This page collects elastic constant C12, elastic constant C44 and elastic constant C13 for 11 crystals of two elements. All values come from PBEsol calculations in Quantum ESPRESSO.

| crystal | structure | C12 (GPa) | C44 (GPa) | C13 (GPa) |
|---|---|---|---|---|
| TiMo3 | P4/mmm | 218 | 63.66 | 157.48 |
| YCu5 | P6/mmm | 93 | 53.52 | 97.18 |
| MoN | wurtzite | 199 | 38.64 | 250.06 |
| CdPt | WC type | 125 | 53.43 | 138.92 |
| SiO2 | P4_2/mnm | 189 | 239.65 | 178.51 |
| MgBr2 | P6_3/mmc | 30 | 13.12 | 12.02 |
| ScOs2 | P6_3/mmc | 206 | 69.18 | 210.23 |
| CoBi | NiAs type | 88 | 81.46 | 91.76 |
| MoP | WC type | 133 | 185.04 | 167.25 |
| HgSe | wurtzite | 46 | 11.63 | 36.44 |
| TaNi2 | I4/mmm | 246 | 92.89 | 158.96 |

In most cases, a higher elastic constant C12 goes together with a higher elastic constant C13. Compare TiMo3 with SiO2: TiMo3 has the higher elastic constant C12, 218 GPa against 189 GPa, while its elastic constant C13 of 157.48 GPa is lower than the 178.51 GPa of SiO2. For elastic constant C12, the values run between 30 GPa for MgBr2 and 246 GPa for TaNi2.